Calculations with PBEsol, performed in VASP, provide the shear modulus and isotopically pure lattice thermal conductivity at 300 K of 7 crystals of four elements, which are shown in the table. The mean atomic mass is not a result of the calculations. It follows directly from the chemical formula.

```
crystal            shear modulus (GPa)  mean atomic mass (u)  lattice thermal conductivity at 300 K, single isotopes (W/(m K))
ScGaIn2O6 (P-6m2)                66.60                 44.03                                                                13
Al3GaInSb5 (R3m)                 27.25                 87.43                                                                13
Cd5TeSeS3 (R3m)                  15.44                 86.48                                                                 3
AlGa2Sb2As (Imm2)                33.65                 80.81                                                                23
AlGaBAs3 (P3m1)                  50.15                 55.38                                                                26
KLiMgTe2 (I-4m2)                  7.89                 65.11                                                                 1
MgZnAl4O8 (F-43m)               101.53                 23.26                                                                27
```

The shear modulus and the isotopically pure lattice thermal conductivity at 300 K tend to rise together: most crystals with a higher shear modulus also have a higher isotopically pure lattice thermal conductivity at 300 K. A case that does not fit is that of ScGaIn2O6 and AlGa2Sb2As. The shear modulus is 66.60 GPa for ScGaIn2O6 and 33.65 GPa for AlGa2Sb2As, and the isotopically pure lattice thermal conductivity at 300 K is 13 W/(m K) and 23 W/(m K), so the crystal with the higher shear modulus here has the lower isotopically pure lattice thermal conductivity at 300 K. The shear modulus ranges from 7.89 GPa for KLiMgTe2 to 101.53 GPa for MgZnAl4O8.